For 8 crystals with the cubic perovskite structure that contain oxygen, the densities of states near the Fermi level were calculated with LDA (VWN) using FLEUR, and the results are given below. All structures used here had been relaxed beforehand with r2SCAN. The mean atomic mass required no calculation. It was determined from the formula of each crystal.

| crystal | DOS within 0.2 eV of the Fermi level (states/eV per atom) | mean atomic mass (u) |
|---|---|---|
| LuCuO3 | 0.20 | 57 |
| YCuO3 | 0.21 | 40 |
| LaCuO3 | 0.23 | 50 |
| BaTaO3 | 0.23 | 73 |
| BaNbO3 | 0.25 | 56 |
| BaWO3 | 0.34 | 74 |
| BaMoO3 | 0.38 | 56 |
| BaScO3 | 1.09 | 46 |

No clear relation between density of states near the Fermi level and mean atomic mass was seen in this table. BaScO3 had the highest density of states near the Fermi level in the table (1.09 states/eV per atom), and LuCuO3 had the lowest density of states near the Fermi level (0.20 states/eV per atom).